The numbers below are calculated, not measured: mean nearest-neighbour distance, maximum zone-centre phonon frequency without LO shift and minimum optical phonon frequency for 9 crystals of three elements, obtained with PET-OMAD-S in UPET 0.3.1.

| crystal | structure | mean nearest-neighbour distance (Å) | max. phonon at Γ, no LO shift (cm⁻¹) | min. optical phonon at Γ (cm⁻¹) |
|---|---|---|---|---|
| TiFe2Sn | Heusler | 2.581 | 265 | 231.4 |
| MgPtSb | half-Heusler | 2.717 | 239 | 137.2 |
| Sc4AlN5 | Immm | 2.166 | 696 | 103.5 |
| AlPSe4 | I-4 | 2.260 | 419 | 56.6 |
| BeSnSb2 | I-42d | 2.532 | 489 | 55.9 |
| InAg6Pb | P4/mmm | 2.926 | 148 | 50.2 |
| Mo6SbSe8 | R-3 | 2.539 | 304 | 48.2 |
| Na6CdI8 | Fm-3m | 3.100 | 169 | 36.0 |
| ZrHfO4 | Cmmm | 2.082 | 761 | 25.5 |

Of all the entries, ZrHfO4 has the smallest mean nearest-neighbour distance (2.082 Å), while Na6CdI8 has the largest (3.100 Å). Looking down the columns, crystals with a higher maximum zone-centre phonon frequency without LO shift usually show a smaller mean nearest-neighbour distance. For BeSnSb2 and AlPSe4, the maximum zone-centre phonon frequency without LO shift is 489 cm⁻¹ and 419 cm⁻¹, and the mean nearest-neighbour distance is 2.532 Å and 2.260 Å. Here the crystal with the higher maximum zone-centre phonon frequency without LO shift has the larger mean nearest-neighbour distance, against the tendency.